### Computed volume per atom and density of crystals of space group Cmmm

The table holds calculated volume per atom and density. It covers 9 crystals of space group Cmmm. The method is PBEsol, and the program is VASP. The mean atomic mass is not a result of the calculations. It follows from the formula.

```
crystal   volume per atom (Å³)  density (g/cm³)  mean atomic mass (u)
HfSiS4                  19.252             4.81                    56
Fe3Co2Ni                10.938             8.71                    57
HfSnO4                  12.307             8.12                    60
Fe4Co5Pt                11.482            10.31                    71
NbFe                    14.056             8.79                    74
Al3PtRu2                13.395             9.88                    80
TaAlCo                  13.929            10.60                    89
VRe3                    14.215            17.80                   152
CaAgPt4                 18.782            13.68                   155
```

The density ranges from 4.81 g/cm³ for HfSiS4 to 17.80 g/cm³ for VRe3. Crystals with a higher density mostly have a higher mean atomic mass as well. Compare Fe3Co2Ni with HfSnO4. The density of Fe3Co2Ni, 8.71 g/cm³, is higher than the 8.12 g/cm³ of HfSnO4. The mean atomic mass of Fe3Co2Ni, 57 u, is lower than the 60 u of HfSnO4. This goes against the tendency. The volume per atom is 12.307 Å³ for HfSnO4 and 10.938 Å³ for Fe3Co2Ni. This difference outweighs the heavier atoms of HfSnO4. That is why HfSnO4 is less dense than Fe3Co2Ni.